The following table covers 9 crystals that contain hydrogen. It shows their calculated density, volume per atom and band gap, obtained with PBE+D3(BJ) in CP2K 2026.2. Unlike the other columns, the mean atomic mass was not computed. It is simply read off from the formula.

| crystal | structure | density (g/cm³) | volume per atom (Å³) | mean atomic mass (u) | band gap (eV) |
|---|---|---|---|---|---|
| Mg5Ge3H | I4/mcm | 3.509 | 17.9 | 37.8 | 0.00 |
| AlHO2 | Pmmn | 3.082 | 8.1 | 15.0 | 5.10 |
| Sr5Ge3H | I4/mcm | 4.206 | 28.8 | 73.0 | 0.00 |
| MgZnH4O4 | C2/m | 3.205 | 8.2 | 15.8 | 3.00 |
| Ba5Ge3H | I4/mcm | 4.957 | 33.7 | 100.6 | 0.00 |
| Li2HN | R3m | 1.502 | 8.0 | 7.2 | 2.87 |
| Ca5Ge3H | I4/mcm | 3.250 | 23.8 | 46.6 | 0.00 |
| KHF2 | I4/mcm | 2.355 | 13.8 | 19.5 | 7.05 |
| NaAlH4 | I4_1/a | 1.382 | 10.8 | 9.0 | 4.91 |

Most crystals with a higher mean atomic mass also have a higher density. This is a tendency, not a strict rule. Ca5Ge3H and Mg5Ge3H go against this tendency. Ca5Ge3H has the higher mean atomic mass of the two (46.6 u and 37.8 u), but its density of 3.250 g/cm³ is lower than that of Mg5Ge3H, which is 3.509 g/cm³. Why is Ca5Ge3H less dense than Mg5Ge3H when its atoms are heavier? Its atoms take up more room, with 23.8 Å³ against 17.9 Å³. Density equals mean atomic mass divided by volume per atom, and here the volume wins. The density has no steady direction along Mg5Ge3H 3.509 g/cm³, Ca5Ge3H 3.250 g/cm³, Sr5Ge3H 4.206 g/cm³, Ba5Ge3H 4.957 g/cm³, even though each step only replaces one element by the next one down its group. For the density, the two ends of the range are Ba5Ge3H and NaAlH4. Ba5Ge3H sits at the top with 4.957 g/cm³, and NaAlH4 sits at the bottom with 1.382 g/cm³.